Here we consider 12 point defects in crystals that contain selenium and report their substitution energy, distance to the site's neighbours and change in volume per atom, which were calculated at the MACE-MPA-0 level with MACE 0.3.16.

```
crystal      crystal structure                      defect  substitution energy (eV)  mean distance to neighbours (Å)  change in volume (%)
Ga4GeSb2Se               I-42m   S-doped, cell of 40 atoms                     −0.71                           2.5097                  −1.5
Zn6SeS5                     Cm  Sb-doped, cell of 24 atoms                      2.79                           2.5292                   3.3
ThSeO                   P4/nmm   S-doped, cell of 24 atoms                     −0.27                           3.2379                  −0.7
Zn3Cd3Se2S4               P3m1  Ga-doped, cell of 36 atoms                      0.11                           2.4264                  −0.8
Cd6Se5S                     R3  Cu-doped, cell of 24 atoms                      1.09                           2.4615                  −2.6
In2Ni3Se2                 R-3m  Te-doped, cell of 28 atoms                      0.65                           2.4594                   1.7
Pb6Te2SeS3                P2/m  In-doped, cell of 24 atoms                      0.37                           3.1862                   0.6
Cu3PSe4                  I-42m  Sb-doped, cell of 40 atoms                     −0.10                           2.6281                   2.3
CdHg3Te2Se2               Cmm2  Bi-doped, cell of 32 atoms                      1.06                           2.8614                   0.2
Zn2Cd2Te3Se                R3m   S-doped, cell of 32 atoms                      0.04                           2.6268                  −0.8
MgHgSe2                 P6_3mc  Te-doped, cell of 32 atoms                      0.54                           2.7898                   1.5
ZrSe2                   P2_1/c  As-doped, cell of 24 atoms                      1.32                           2.7998                  −0.8
```

Among these crystals, S-doped ThSeO has the largest distance to the site's neighbours, at 3.2379 Å, while Ga-doped Zn3Cd3Se2S4 has the smallest, at 2.4264 Å. There is no evident connection here between the change in volume per atom and the distance to the site's neighbours. If we separate the 3 crystals that contain zinc from the rest, their mean distance to the site's neighbours is 2.5275 Å, against 2.7704 Å for the others. All defects are taken to be neutral, with energies given for exchange of atoms with the pure elements.